I calculated the density of states near the Fermi level, volume per atom and Fermi velocity of 19 crystals of two elements with r2SCAN+SOC in the unnamed plane-wave code and list the results in the table below. I list the mean atomic mass for reference. It follows from the chemical formula rather than from the calculations.

| crystal | DOS within 0.2 eV of the Fermi level (states/eV per atom) | volume per atom (Å³) | mean Fermi velocity (×10⁵ m/s) | mean atomic mass (u) |
|---|---|---|---|---|
| InHg (R-3m) | 0.418 | 25.232 | 12.674 | 157.70 |
| CuSn (NiAs type) | 0.319 | 18.564 | 11.698 | 91.13 |
| TaC (rock salt) | 0.303 | 11.092 | 9.938 | 96.48 |
| GaAs (rock salt) | 0.499 | 18.937 | 9.261 | 72.32 |
| Au3Pt (I4/mmm) | 0.338 | 16.788 | 8.356 | 196.50 |
| WN (WC type) | 0.517 | 10.182 | 6.733 | 98.92 |
| ScSe (rock salt) | 0.602 | 20.360 | 6.602 | 61.96 |
| VW2 (I4/mmm) | 0.453 | 14.921 | 6.429 | 139.54 |
| ScTe (rock salt) | 0.751 | 25.496 | 5.599 | 86.28 |
| ZrAg (P4/nmm) | 0.539 | 19.995 | 5.053 | 99.55 |
| WGe2 (I4/mmm) | 0.218 | 15.068 | 4.546 | 109.70 |
| TiAg (P4/nmm) | 0.399 | 17.117 | 4.540 | 77.87 |
| HfRh3 (Cu3Au type) | 0.821 | 15.000 | 4.529 | 121.81 |
| PtRh3 (I4/mmm) | 1.393 | 14.102 | 3.893 | 125.95 |
| Hf2C (CdI2 type) | 0.630 | 16.414 | 3.504 | 123.00 |
| VPt (Pmma) | 0.959 | 13.979 | 3.125 | 123.01 |
| PdPt3 (I4/mmm) | 1.602 | 15.161 | 2.887 | 172.91 |
| Ti3In (P4/mmm) | 1.294 | 18.125 | 2.446 | 64.61 |
| Ti3Sn (Cu3Au type) | 1.269 | 17.917 | 2.121 | 65.58 |

In terms of Fermi velocity, InHg (12.674 ×10⁵ m/s) and Ti3Sn (2.121 ×10⁵ m/s) mark the two ends of the set. As a rule, though not without exceptions, the crystals with a higher Fermi velocity are those whose density of states near the Fermi level is lower. An exception: GaAs has a higher Fermi velocity than WGe2 (9.261 ×10⁵ m/s against 4.546 ×10⁵ m/s), yet its density of states near the Fermi level of 0.499 states/eV per atom is higher than the 0.218 states/eV per atom of WGe2. A nearly identical Fermi velocity (4.546 ×10⁵ m/s for WGe2, 4.529 ×10⁵ m/s for HfRh3) does not imply a similar density of states near the Fermi level: the values are 0.218 states/eV per atom and 0.821 states/eV per atom.